# Table of mean nearest-neighbour distance, Young's modulus, bulk modulus and maximum zone-centre phonon frequency without LO shift for crystals that contain molybdenum

Listed below are 13 crystals that contain molybdenum and their mean nearest-neighbour distance, Young's modulus, bulk modulus and maximum zone-centre phonon frequency without LO shift, each computed in SevenNet with SevenNet-0.

| crystal | structure | mean nearest-neighbour distance (Å) | Young's modulus (GPa) | bulk modulus (GPa) | max. phonon at Γ, no LO shift (cm⁻¹) |
|---|---|---|---|---|---|
| TaMo3C4 | Pm-3m | 2.204 | 142.5 | 307 | 396.9 |
| W5Mo3 | P2 | 2.703 | 71.0 | 291 | 162.5 |
| RhIr2Mo | P3m1 | 2.729 | 160.4 | 289 | 228.3 |
| TaW2Mo2 | I4/mmm | 2.724 | 75.7 | 243 | 185.5 |
| ZrTiMoN3 | I4mm | 2.129 | 187.2 | 238 | 532.3 |
| NbCo6Mo | P-6m2 | 2.488 | 145.8 | 235 | 254.5 |
| WMoSi4 | P2 | 2.550 | 114.4 | 205 | 340.8 |
| Zr2HfMoO8 | P-4m2 | 2.110 | 133.5 | 171 | 621.3 |
| MoTe2O9 | Cmmm | 1.927 | 221.3 | 134 | 849.9 |
| Cr2MoO9 | Cmmm | 1.837 | 160.6 | 115 | 599.8 |
| NbGa10Mo | R-3 | 2.756 | 31.9 | 86 | 196.2 |
| SrMoSnO6 | P312 | 2.040 | 78.2 | 79 | 705.5 |
| Rb2MoAsP | Immm | 2.761 | 57.8 | 46 | 207.0 |

The lowest Young's modulus was calculated for NbGa10Mo, 31.9 GPa, whereas MoTe2O9 reaches the highest Young's modulus in the set, 221.3 GPa. When the crystals are compared in pairs, the one with the larger mean nearest-neighbour distance usually has the lower Young's modulus. Compare RhIr2Mo and SrMoSnO6: the mean nearest-neighbour distance is larger for RhIr2Mo (2.729 Å against 2.040 Å), whereas the Young's modulus of RhIr2Mo is higher (160.4 GPa against 78.2 GPa). This does not follow the tendency. A comparison of RhIr2Mo and NbGa10Mo shows that a similar mean nearest-neighbour distance (2.729 Å, 2.756 Å) does not imply a similar Young's modulus (160.4 GPa, 31.9 GPa).